For 7 crystals of the WC type that contain silver the table gives volume per atom, lattice parameter c and density. The numbers were calculated with PET-MAD-S 1.6, run in UPET.

| crystal | volume per atom (Å³) | c (Å) | density (g/cm³) |
|---|---|---|---|
| AgAu | 17.6 | 4.828 | 14.38 |
| CdAg | 18.9 | 4.747 | 9.69 |
| InAg | 20.7 | 4.564 | 8.95 |
| GaAg | 17.2 | 4.543 | 8.59 |
| AgSb | 22.9 | 4.435 | 8.34 |
| AlAg | 16.5 | 4.471 | 6.77 |
| LiAg | 16.0 | 4.466 | 5.95 |

Looking at lattice parameter c, the range runs from 4.435 Å for AgSb up to 4.828 Å for AgAu. A larger lattice parameter c usually comes with a higher density here, with some exceptions. AlAg breaks this: its lattice parameter c is larger than that of AgSb, 4.471 Å against 4.435 Å, yet its density is lower, 6.77 g/cm³ against 8.34 g/cm³. Swap one element for the next one down the group and the lattice parameter c goes up: AlAg 4.471 Å, GaAg 4.543 Å, InAg 4.564 Å.